Minimum direct gaps, computed for crystals of space group P-3m1

The following table gives minimum direct gaps for 8 crystals of space group P-3m1, as calculated by FLEUR MaX-R8.1 at the LDA level. Crystal structures were relaxed with HSE06+D3 before these calculations. The column for mean atomic mass is computed from the formula alone.

```
crystal      mean atomic mass (u)  minimum direct gap (eV)
Bi4Sb2Se3                  146.26                    0.490
Al2Cd2Se5                   74.85                    0.260
Bi4As2Se3                  135.85                    0.287
Bi4P2Se3                   126.09                    0.292
Mg2Al2Se5                   55.27                    1.101
Ca2Al2Se5                   58.78                    0.598
Mg2Al2Te2S3                 50.44                    2.692
Zn2Al2Se5                   64.40                    0.491
```

Mean atomic mass and minimum direct gap tend to move in opposite directions across the table. One exception: mean atomic mass is 146.26 u for Bi4Sb2Se3 and 74.85 u for Al2Cd2Se5, while minimum direct gap is 0.490 eV for Bi4Sb2Se3 and 0.260 eV for Al2Cd2Se5, so the minimum direct gap of Bi4Sb2Se3 is larger despite its higher mean atomic mass. In the series Bi4P2Se3 0.292 eV, Bi4As2Se3 0.287 eV, Bi4Sb2Se3 0.490 eV, one element is replaced by the next heavier member of its group. Minimum direct gap does not change monotonically.